# Results for crystals of space group Pm that contain tellurium: lattice parameter b and mean nearest-neighbour distance

This table collects calculated values of lattice parameter b and mean nearest-neighbour distance for 9 crystals of space group Pm that contain tellurium. The calculations used PBE+D3(BJ) as implemented in VASP 6.6.1.

| crystal | b (Å) | mean nearest-neighbour distance (Å) |
|---|---|---|
| InBiSb6Te12 | 4.2822 | 3.0180 |
| GaInBi4Sb2Te12 | 4.2910 | 3.0060 |
| GaGeSnSb3Te8 | 4.1608 | 2.9202 |
| Mo3SnTe8 | 3.5148 | 2.7728 |
| TaWMo2Te8 | 3.4937 | 2.7477 |
| Re2WMoTe8 | 3.4179 | 2.6983 |
| W4As3Te2I3 | 3.4390 | 2.6330 |
| W4As3Te2Br3 | 3.3296 | 2.6034 |
| W4As3Te2Cl3 | 3.2568 | 2.5600 |

Among these crystals, GaInBi4Sb2Te12 reaches the largest lattice parameter b. The crystal with the smallest lattice parameter b is W4As3Te2Cl3. On the whole, the crystals with the larger lattice parameter b are also those with the larger mean nearest-neighbour distance. One exception is GaInBi4Sb2Te12. Its lattice parameter b of 4.2910 Å exceeds the 4.2822 Å of InBiSb6Te12, but its mean nearest-neighbour distance (3.0060 Å) is smaller than that of InBiSb6Te12 (3.0180 Å). Consider W4As3Te2Cl3 3.2568 Å, W4As3Te2Br3 3.3296 Å, W4As3Te2I3 3.4390 Å. These crystals differ in a single element from one group, and their lattice parameter b grows with every step down the group. Of the crystals in the table, 3 contain antimony. Their lattice parameter b averages 4.2447 Å, against 3.4086 Å for the others.